Crystals that contain antimony: maximum zone-centre phonon frequency without LO shift, Poisson's ratio and transverse speed of sound

Here are 8 crystals that contain antimony. For each one the table gives the maximum zone-centre phonon frequency without LO shift, Poisson's ratio and transverse speed of sound. These are calculated values, from PBE runs in GPAW.

| crystal | max. phonon at Γ, no LO shift (cm⁻¹) | Poisson's ratio | transverse speed of sound (km/s) |
|---|---|---|---|
| Na4VSbAs4 (I222) | 332.99 | 0.3397 | 1.7 |
| Ga3SbS4 (I4/mmm) | 188.88 | 0.3342 | 2.2 |
| AlInSbP (Pmm2) | 350.40 | 0.2718 | 2.6 |
| ScSb (rock salt) | 207.89 | 0.2703 | 2.6 |
| Al3Sb2As (P3m1) | 345.66 | 0.2556 | 2.8 |
| KSbS2 (R-3m) | 246.21 | 0.2493 | 2.6 |
| AlGa2Sb3 (P3m1) | 309.59 | 0.2442 | 2.4 |
| Al2BSb2As (P3m1) | 573.82 | 0.2420 | 3.0 |

The highest Poisson's ratio belongs to Na4VSbAs4, with 0.3397. The lowest Poisson's ratio belongs to Al2BSb2As, with 0.2420. Here Poisson's ratio and transverse speed of sound mostly move in opposite directions. A higher Poisson's ratio usually comes with a lower transverse speed of sound. Compare AlInSbP and AlGa2Sb3. AlInSbP has the higher Poisson's ratio, 0.2718 against 0.2442. But its transverse speed of sound, 2.6 km/s, is higher than the 2.4 km/s of AlGa2Sb3. Compare AlGa2Sb3 and Al2BSb2As. The Poisson's ratio is nearly equal, 0.2442 against 0.2420, but the transverse speed of sound is not: 2.4 km/s for AlGa2Sb3, 3.0 km/s for Al2BSb2As.